Here we look at 9 films that contain cadmium. Their surface energy and band gap were calculated with PBEsol, using VASP, and are given in the table.

```
crystal	crystal structure	film	surface energy (J/m²)	band gap (eV)
CdHg2Te3(010)	Imm2	6.9 Å	0.20	1.016
Cd3HgTe4(010)	Cm	11.5 Å	0.21	1.177
Zn2CdSe3(10-10)	P6_3mc	3.5 Å	0.28	1.921
MgZn3CdSe5(100)	Imm2	8.2 Å	0.40	1.764
Zn2Cd2SeS3(11-20)	R3m	10.0 Å	0.40	1.690
SrCd2Sb2(11-20)	P-3m1	9.4 Å	0.53	0.673
CdCu2SnO4(010)	C2/m	4.9 Å	0.95	0.000
CdSnO3(001)	Pnma	11.0 Å	1.21	0.743
ScCd(110)	CsCl type	7.4 Å	1.27	0.000
```

Most of the time, the crystals whose surface energy is higher are the ones whose band gap is smaller. This does not hold for MgZn3CdSe5(100) and CdHg2Te3(010), though: the surface energy of MgZn3CdSe5(100) is higher (0.40 J/m² compared with 0.20 J/m²), yet its band gap is larger than that of CdHg2Te3(010) (1.764 eV compared with 1.016 eV).

We split the table into the 3 crystals that contain selenium and the others. The mean surface energy is 0.36 J/m² for the first group and 0.73 J/m² for the second. The surface energy ranges from 0.20 J/m² for CdHg2Te3(010) up to 1.27 J/m² for ScCd(110).